# Calculated band gaps for crystals that contain oxygen

Here are 16 crystals that contain oxygen with their band gaps. The values come from HSE06 calculations run in the unnamed code. Structural relaxation was done separately, with PBEsol, before any of these values were calculated. The mean atomic mass column comes straight from the formula, not from the calculations.

| crystal | band gap (eV) | mean atomic mass (u) |
|---|---|---|
| ZrO2 (P2_1/c) | 5.22 | 41.07 |
| Ba2CaZr3O9 (Cmmm) | 4.77 | 48.83 |
| Ge2SnO6 (C222) | 4.39 | 40.00 |
| Ta2NiO6 (P-1) | 4.09 | 57.40 |
| ZrHf2TiO8 (Pmm2) | 3.88 | 52.01 |
| GaInO3 (P6_3/mmc) | 3.22 | 46.51 |
| NaAuO (Cmme) | 3.06 | 78.65 |
| Ti2GeSnO8 (Pmmm) | 3.05 | 34.59 |
| HfTiO4 (P4/mmm) | 2.80 | 48.39 |
| CoAgO2 (P6_3/mmc) | 2.61 | 49.70 |
| Pb3O4 (P4_2/mbc) | 2.07 | 97.94 |
| YSb2BrO4 (P4/mmm) | 1.45 | 59.54 |
| Cr2FeO4 (spinel) | 0.00 | 31.98 |
| Ba2NbBiO6 (P4/mmm) | 0.00 | 67.25 |
| Cr2CuO4 (spinel) | 0.00 | 33.08 |
| LiVSO (P3m1) | 0.00 | 26.49 |

A similar mean atomic mass doesn't mean a similar band gap here. Ba2CaZr3O9 and CoAgO2 have 48.83 u and 49.70 u, but 4.77 eV and 2.61 eV. There's no clear trend linking the band gap to the mean atomic mass among these crystals. Averaged over the 3 crystals that contain zirconium, the band gap is 4.62 eV, compared with 2.06 eV for the others.